The following table gives the maximum gap near the Fermi level and substitution energy for 9 silver-doped crystals that contain selenium. Every entry is the result of an r2SCAN calculation performed with VASP.

```
crystal,crystal structure,defect,max. gap near the Fermi level (eV),substitution energy (eV)
ZnSe,wurtzite,"Ag-doped, cell of 36 atoms",1.70,2.203
ZnCdTeSe,R3m,"Ag-doped, cell of 28 atoms",0.98,1.685
Cd4Te2SeS,R3m,"Ag-doped, cell of 32 atoms",0.68,1.677
Ge3SnTe3Se,Pm,"Ag-doped, cell of 32 atoms",0.57,0.411
MgZnSe2,I-42d,"Ag-doped, cell of 32 atoms",2.15,3.430
ZnCd3Se2S2,P3m1,"Ag-doped, cell of 32 atoms",1.21,1.967
MgSe,zinc blende,"Ag-doped, cell of 54 atoms",2.75,3.776
Cu3PSe4,Pmn2_1,"Ag-doped, cell of 32 atoms",0.38,0.194
Al2CdSe4,I-4,"Ag-doped, cell of 35 atoms",2.09,2.002
```

Of the crystals in the table, Ag-doped MgSe has the highest substitution energy, 3.776 eV, and Ag-doped Cu3PSe4 the lowest, 0.194 eV. Looking down the table, I see that the crystals with a higher substitution energy mostly show a larger maximum gap near the Fermi level too. I note an exception in Ag-doped ZnSe and Ag-doped Al2CdSe4. Although Ag-doped ZnSe has a higher substitution energy (2.203 eV) than Ag-doped Al2CdSe4 (2.002 eV), its maximum gap near the Fermi level of 1.70 eV is smaller than the 2.09 eV found for Ag-doped Al2CdSe4. The mean substitution energy is 1.258 eV for the 3 crystals that contain tellurium and 2.262 eV for all the others.

The defect energies here assume that any atom added or removed is exchanged with its pure element. The defects themselves are neutral.